### Crystals of space group P-6m2: calculated densities of states near the Fermi level

Below are calculated values of the densities of states near the Fermi level for 7 crystals of space group P-6m2, obtained with r2SCAN in GPAW 26.7.0. The crystal structures had been relaxed beforehand with PBE. The mean atomic mass listed in the table is taken from the formula rather than from the calculations.

| crystal | DOS within 0.2 eV of the Fermi level (states/eV per atom) | mean atomic mass (u) |
|---|---|---|
| Nb2VN3 | 0.1 | 46.5 |
| ZrTiC2 | 0.1 | 40.8 |
| ZrTiSi2 | 0.2 | 48.8 |
| ZrTiGe2 | 0.2 | 71.1 |
| Ag2Hg | 0.3 | 138.8 |
| TiMoCS | 0.4 | 47.0 |
| HfGaAu | 0.5 | 148.4 |

Nb2VN3 and TiMoCS differ little in mean atomic mass, at 46.5 u and 47.0 u, but clearly in density of states near the Fermi level, at 0.1 states/eV per atom and 0.4 states/eV per atom. There is a general tendency for the density of states near the Fermi level to be higher where the mean atomic mass is higher. ZrTiGe2 and TiMoCS run against this tendency. Although the mean atomic mass of ZrTiGe2 is higher, 71.1 u as against 47.0 u, its density of states near the Fermi level (0.2 states/eV per atom) is lower than that of TiMoCS (0.4 states/eV per atom). The 3 crystals that contain zirconium have a mean density of states near the Fermi level of 0.2 states/eV per atom, compared with 0.3 states/eV per atom for the others.